The table below lists formation energy, bulk modulus and Young's modulus for 10 crystals of space group C2/m that contain nitrogen. All values are calculated, using SevenNet-0 in SevenNet.

```
crystal     formation energy (eV/atom)  bulk modulus (GPa)  Young's modulus (GPa)
Zr3Ti2N5                        -1.711               285.5                    301
Hf4CN3                          -1.636               254.6                    286
Sc6GaN7                         -1.692               199.8                    275
Zr3Ti2NbN6                      -1.580               275.4                    271
Zr2HfN3                         -1.740               268.4                    264
HfTa2Nb4N7                      -1.135               307.7                    261
Sc3In2N5                        -1.081               182.5                    237
YSc2AlInN5                      -1.251               185.7                    237
Ti5Cr2N7                        -1.384               236.2                    226
Y3ScGa2N6                       -1.146               171.1                    128
```

If you sort by Young's modulus, the formation energy mostly drops as you go. A higher Young's modulus tends to mean a lower formation energy. The trend breaks for Hf4CN3 and Zr2HfN3. Their Young's moduli are 286 GPa and 264 GPa, their formation energies -1.636 eV/atom and -1.740 eV/atom. So Hf4CN3 has the higher Young's modulus but a higher formation energy. For HfTa2Nb4N7 the Young's modulus is 261 GPa, for Zr2HfN3 it is 264 GPa, so nearly the same. The formation energy is -1.135 eV/atom for HfTa2Nb4N7 but -1.740 eV/atom for Zr2HfN3.